The 6 crystals that contain silicon in the table below were calculated with PBE in SIESTA, and for each we give the band gap, effective hole mass and volume per atom.

```json
[
  {"crystal": "SiCO4", "structure": "Cc", "band gap (eV)": 6.27, "hole mass (mₑ)": 3.863, "volume per atom (Å³)": 12.1},
  {"crystal": "Mg4Hf2SiSnN8", "structure": "P1", "band gap (eV)": 2.25, "hole mass (mₑ)": 2.165, "volume per atom (Å³)": 13.6},
  {"crystal": "Mg2SiGeO6", "structure": "Cm", "band gap (eV)": 3.04, "hole mass (mₑ)": 3.024, "volume per atom (Å³)": 10.9},
  {"crystal": "Li2TiSiO5", "structure": "P4/nmm", "band gap (eV)": 3.24, "hole mass (mₑ)": 1.579, "volume per atom (Å³)": 10.5},
  {"crystal": "HfSi2GeSn2N8", "structure": "Pm", "band gap (eV)": 1.05, "hole mass (mₑ)": 1.575, "volume per atom (Å³)": 14.3},
  {"crystal": "SiGeSn2N4", "structure": "Pma2", "band gap (eV)": 0.70, "hole mass (mₑ)": 0.657, "volume per atom (Å³)": 13.9}
]
```

At the top end of the band gap values sits SiCO4 with 6.27 eV. At the bottom end is SiGeSn2N4 with 0.70 eV. The effective hole mass and the band gap largely go together in this set: a larger effective hole mass usually comes with a larger band gap.

One exception is given by Mg4Hf2SiSnN8 and Li2TiSiO5: the effective hole mass is larger for Mg4Hf2SiSnN8 (2.165 mₑ) than for Li2TiSiO5 (1.579 mₑ), while the band gap is smaller for Mg4Hf2SiSnN8 (2.25 eV) than for Li2TiSiO5 (3.24 eV). Of the crystals listed, 3 contain oxygen. Their band gap averages 4.18 eV, against 1.33 eV for the remaining ones.